Table of maximum gap near the Fermi level and defect formation energy for point defects in crystals that contain germanium

Calculations with PBE in VASP 6.6.1 gave the maximum gap near the Fermi level and defect formation energy of 8 point defects in crystals that contain germanium shown in the table.

```
crystal,crystal structure,defect,max. gap near the Fermi level (eV),defect formation energy (eV)
Si3Ge4Sn,P-4m2,"Ge-on-Sn antisite, cell of 32 atoms",0.219,-0.24
Si7Ge3,Cm,"H interstitial, cell of 31 atoms",0.431,1.47
Si2Ge,Cm,"Si-on-Ge antisite (site 3 of 4), cell of 36 atoms",0.440,-0.09
Si5Ge,P3m1,"Ge-on-Si antisite (site 4 of 10), cell of 48 atoms",0.528,0.06
Ge3SnO8,Cmmm,"O vacancy (site 2 of 3), cell of 23 atoms",0.691,4.08
Mg2GeSnO6,R3,"Sn vacancy, cell of 39 atoms",2.228,9.82
Si4GeSnN8,Pm,"Sn-on-Si antisite (site 3 of 4), cell of 28 atoms",2.518,4.03
SiGe3O8,C2,"Ge interstitial, cell of 25 atoms",2.564,1.89
```

The largest maximum gap near the Fermi level in the table is that of the Ge interstitial in SiGe3O8 (2.564 eV), the smallest that of the Ge-on-Sn antisite in Si3Ge4Sn (0.219 eV). Crystals with a higher defect formation energy tend to have a larger maximum gap near the Fermi level. The O vacancy in Ge3SnO8 departs from the tendency relative to the Ge interstitial in SiGe3O8: defect formation energy 4.08 eV against 1.89 eV, maximum gap near the Fermi level 0.691 eV against 2.564 eV. Its maximum gap near the Fermi level is thus smaller although its defect formation energy is higher. Mean maximum gap near the Fermi level: 1.828 eV for the 3 crystals that contain oxygen, 0.827 eV for the rest. With defect formation energy values of 4.08 eV and 4.03 eV, the O vacancy in Ge3SnO8 and the Sn-on-Si antisite in Si4GeSnN8 are close in defect formation energy. Their maximum gap near the Fermi level differs clearly: 0.691 eV against 2.518 eV. The defect energies assume neutral defects and exchange of atoms with the pure elements.